Poisson's ratio, bulk modulus and density of crystals that contain aluminium: Calculated Values

The table lists the Poisson's ratio, bulk modulus and density of 10 crystals that contain aluminium, calculated with PET-OMat-S in UPET 0.3.1.

| crystal | structure | Poisson's ratio | bulk modulus (GPa) | density (g/cm³) |
|---|---|---|---|---|
| AlGaSbAs | Pm | 0.25 | 53.35 | 4.532 |
| AlGa2Sb2P | Imm2 | 0.25 | 53.24 | 4.566 |
| Sc2AlGaN4 | R3m | 0.25 | 202.89 | 4.879 |
| Mn4Al5Co | P4/mmm | 0.24 | 146.38 | 5.310 |
| ScAl2Ga2N5 | C2/m | 0.24 | 217.66 | 5.324 |
| Al2CoNi | P2_1 | 0.30 | 153.58 | 5.844 |
| Al4NiRu3 | Im-3m | 0.26 | 188.18 | 7.396 |
| NbAl2Ir | I-4m2 | 0.36 | 170.92 | 9.062 |
| MnAlNiIr | Pmmm | 0.34 | 184.47 | 10.538 |
| ZnAlPdPt5 | I2_12_12_1 | 0.36 | 193.26 | 16.195 |

The density ranges from 4.532 g/cm³ for AlGaSbAs to 16.195 g/cm³ for ZnAlPdPt5. Where the density is higher, the Poisson's ratio is usually higher too. The tendency fails for Mn4Al5Co and AlGaSbAs. Although Mn4Al5Co has the higher density, 5.310 g/cm³ against 4.532 g/cm³, its Poisson's ratio of 0.24 is lower than the 0.25 of AlGaSbAs. ScAl2Ga2N5 is a further exception. Its density is higher than that of AlGa2Sb2P (5.324 g/cm³ against 4.566 g/cm³), yet its Poisson's ratio is lower than that of AlGa2Sb2P (0.24 against 0.25). For the rest of the table the mean density is 9.057 g/cm³, compared with 4.825 g/cm³ for the 4 crystals that contain gallium.